Computed maximum atomic spin moment, density of states near the Fermi level and work function of films with (001) faces

The following table covers 9 films with (001) faces. It shows their calculated maximum atomic spin moment, density of states near the Fermi level and work function, obtained with PBE in SIESTA. The crystal structures were relaxed beforehand with PBEsol, a different method from the one used for these values.

| crystal | crystal structure | film | max. spin moment of an atom (μB) | DOS within 0.2 eV of the Fermi level (states/eV per atom) | work function (eV) |
|---|---|---|---|---|---|
| Sr2CrO4(001) | I4/mmm | 18.8 Å | 1.73 | 0.38 | 2.17 |
| Nb2CrCN2(001) | Immm | 18.4 Å | 2.33 | 0.45 | 3.11 |
| CrSb2(001) | Pnnm | 4.7 Å | 3.90 | 0.46 | 3.90 |
| MnSe(001) | rock salt | 13.1 Å | 4.46 | 0.58 | 3.92 |
| Mn2CoO3(001) | Immm | 17.8 Å | 4.49 | 0.62 | 3.38 |
| Fe2CoO3(001) | I4/mmm | 19.0 Å | 3.69 | 0.69 | 3.67 |
| FeCo(001) | P2/c | 8.0 Å | 2.96 | 0.92 | 3.95 |
| Co2Cu(001) | P2/m | 12.1 Å | 1.74 | 1.03 | 4.89 |
| Co(001) | Fd-3m | 5.9 Å | 1.86 | 1.22 | 4.05 |

Co2Cu(001) has the largest work function in the table, 4.89 eV. At the other end, Sr2CrO4(001) has the smallest work function, 2.17 eV. Sorting the rows by work function reveals a pattern. Crystals whose work function is larger tend to have a density of states near the Fermi level that is higher, though not in every case. The tendency does not hold everywhere. Take CrSb2(001) and Mn2CoO3(001). The work function of CrSb2(001) is 3.90 eV and that of Mn2CoO3(001) is 3.38 eV, so CrSb2(001) has the larger work function. Even so, the density of states near the Fermi level of CrSb2(001) is lower than that of Mn2CoO3(001), 0.46 states/eV per atom compared with 0.62 states/eV per atom. MnSe(001) and Fe2CoO3(001) also go against the tendency. With 3.92 eV, the work function of MnSe(001) is larger than the 3.67 eV of Fe2CoO3(001). Its density of states near the Fermi level, however, is lower, at 0.58 states/eV per atom compared with 0.69 states/eV per atom. Compare MnSe(001) with FeCo(001). With a work function of 3.92 eV and 3.95 eV, the two are close. With a density of states near the Fermi level of 0.58 states/eV per atom and 0.92 states/eV per atom, they are not. It helps to look at a subset. Among the crystals, 3 contain chromium. Their mean work function is 3.06 eV, against 3.98 eV for the remaining ones.